The following table holds the effective hole mass and minimum direct gap of 7 crystals that contain germanium. All values come from calculations with rev-vdW-DF2 in CP2K. Before these calculations, we relax the crystal structures with PBEsol.

```
crystal   structure  hole mass (mₑ)  minimum direct gap (eV)
Ge4SnTe5         Cm             0.1                     0.30
Si5Ge6Sn         Cm             0.1                     0.44
MgGeN2         R-3m             0.7                     2.79
Mg2GeO4      spinel             0.9                     3.38
Si5GeN8          Pm             1.0                     4.36
Si3GeO8        Cmmm             1.3                     3.84
Si3GeO8         R-3             1.4                     2.79
```

- The minimum direct gap is largest for Si5GeN8, at 4.36 eV, and smallest for Ge4SnTe5, at 0.30 eV.
- In most cases a larger effective hole mass comes with a larger minimum direct gap.
- Si3GeO8 (R-3) departs from this tendency. Its effective hole mass is larger than that of Si5GeN8 (1.4 mₑ against 1.0 mₑ), but its minimum direct gap is smaller (2.79 eV against 4.36 eV).
- The 3 crystals that contain oxygen have a mean minimum direct gap of 3.34 eV, and the others have one of 1.97 eV.